The longitudinal speed of sound and elastic constant C11 of 20 crystals that contain oxygen are listed in the table below. All values were calculated at the MACE-MPA-0 level with MACE.

\begin{tabular}{lrr}
\hline
crystal & longitudinal speed of sound (km/s) & C11 (GPa) \\
\hline
YTiO3 (cubic perovskite) & 7.9 & 376 \\
ZrHfTiGeO8 (I-4) & 6.0 & 360 \\
MgSiO3 (R32) & 9.8 & 356 \\
LaYTi2O6 (P4/mmm) & 7.4 & 354 \\
Rh2O3 (R-3c) & 6.5 & 351 \\
NaLaTi2O6 (Fm-3m) & 8.1 & 340 \\
KSrTaNbO6 (F-43m) & 6.8 & 340 \\
LuGaO3 (cubic perovskite) & 6.0 & 335 \\
Hf2AlCuO6 (R3) & 5.7 & 293 \\
Mg2Zn2GeSn3O12 (R3) & 6.3 & 281 \\
MgSc2HfO6 (R3) & 6.9 & 280 \\
YScGa2O6 (R3) & 6.9 & 278 \\
TiAl2PbO6 (P4/mmm) & 6.6 & 274 \\
Mg2ZnCuO4 (P4/mmm) & 7.3 & 236 \\
ZnSiBi2O6 (R3) & 3.9 & 196 \\
In2CuGeO6 (P-6m2) & 5.6 & 189 \\
MgCuO2 (P3m1) & 6.2 & 180 \\
MgZn2CdO4 (R3m) & 5.5 & 162 \\
Ba3In2O6 (I4/mmm) & 4.6 & 122 \\
Na4RuO4 (I4/m) & 4.7 & 63 \\
\hline
\end{tabular}

Among the crystals considered, MgSiO3 has the highest longitudinal speed of sound, at 9.8 km/s, while the lowest longitudinal speed of sound, 3.9 km/s, is obtained for ZnSiBi2O6. A higher longitudinal speed of sound is generally accompanied by a higher elastic constant C11, although the trend is not strict. An exception is found for Mg2ZnCuO4 and ZrHfTiGeO8. The longitudinal speed of sound of Mg2ZnCuO4 is higher (7.3 km/s against 6.0 km/s), yet its elastic constant C11 is lower (236 GPa against 360 GPa).